### Computed volume per atom and density across crystals of space group P6/mmm

The table lists the volume per atom and density of 9 crystals of space group P6/mmm, calculated with LDA in VASP 6.6.1. The mean atomic mass is fixed by the formula and does not depend on the calculations.

| crystal | volume per atom (Å³) | density (g/cm³) | mean atomic mass (u) |
|---|---|---|---|
| Ca | 38.48 | 1.7 | 40 |
| SrAg5 | 20.02 | 8.7 | 104 |
| NbAu2 | 16.50 | 16.3 | 162 |
| CoSn | 15.94 | 9.3 | 89 |
| Re | 14.60 | 21.2 | 186 |
| Ir | 14.36 | 22.2 | 192 |
| Cr | 11.10 | 7.8 | 52 |
| LuH2 | 9.05 | 10.8 | 59 |
| C | 8.75 | 2.3 | 12 |

Of all the entries, Ir has the highest density, at 22.2 g/cm³. The lowest density, 1.7 g/cm³, is found for Ca. On the whole, the density rises with the mean atomic mass. SrAg5 and LuH2 run against this: SrAg5 has the higher mean atomic mass (104 u against 59 u), yet its density is lower, 8.7 g/cm³ against 10.8 g/cm³. Although the atoms of SrAg5 are heavier, each occupies 20.02 Å³, against 9.05 Å³ in LuH2. Since density is mean atomic mass divided by volume per atom, that makes SrAg5 the less dense.